**A table of mean nearest-neighbour distance and minimum optical phonon frequency for crystals that contain magnesium**

Consider the 16 crystals that contain magnesium in the table below, whose mean nearest-neighbour distance and minimum optical phonon frequency have been obtained from LDA calculations run in SIESTA.

| crystal | structure | mean nearest-neighbour distance (Å) | min. optical phonon at Γ (cm⁻¹) |
|---|---|---|---|
| Mg3Bi2 | P-3m1 | 2.9450 | 54.63 |
| MgZr3 | Pm-3n | 2.8552 | 90.87 |
| MgTe | wurtzite | 2.7742 | 38.46 |
| MgPtSb | half-Heusler | 2.7140 | 139.20 |
| Mg3As2 | Pn-3m | 2.6565 | -60.87 |
| MgHgTeSe | Pmm2 | 2.6531 | 24.87 |
| Mg2Ni | antifluorite | 2.5921 | 209.17 |
| Mg5TeSe4 | I-4m2 | 2.5847 | 42.32 |
| MgS | NiAs type | 2.5846 | 179.10 |
| MgHg2S3 | P3m1 | 2.4894 | 23.09 |
| MgGeAs2 | I-42d | 2.4815 | 61.83 |
| MgAgHBr2 | Pmmm | 2.4085 | 31.40 |
| Ca2MgPN | P4/mmm | 2.3753 | 41.06 |
| MgHgS2 | R-3m | 2.3722 | 81.21 |
| Mg2ZnCdO4 | R-3m | 2.1281 | 102.31 |
| MgO | P6_3/mmc | 2.0050 | 294.57 |

The mean nearest-neighbour distance is largest for Mg3Bi2, at 2.9450 Å, and smallest for MgO, at 2.0050 Å. In this set of crystals, knowing the mean nearest-neighbour distance tells us little about the minimum optical phonon frequency. Although the mean nearest-neighbour distance of Mg2Ni (2.5921 Å) is close to that of Mg5TeSe4 (2.5847 Å), the two crystals differ clearly in minimum optical phonon frequency, with 209.17 cm⁻¹ and 42.32 cm⁻¹. Some of the phonon frequencies listed in the table are negative. These are imaginary frequencies written with a minus sign, and their presence means that the structure, as given, is not stable.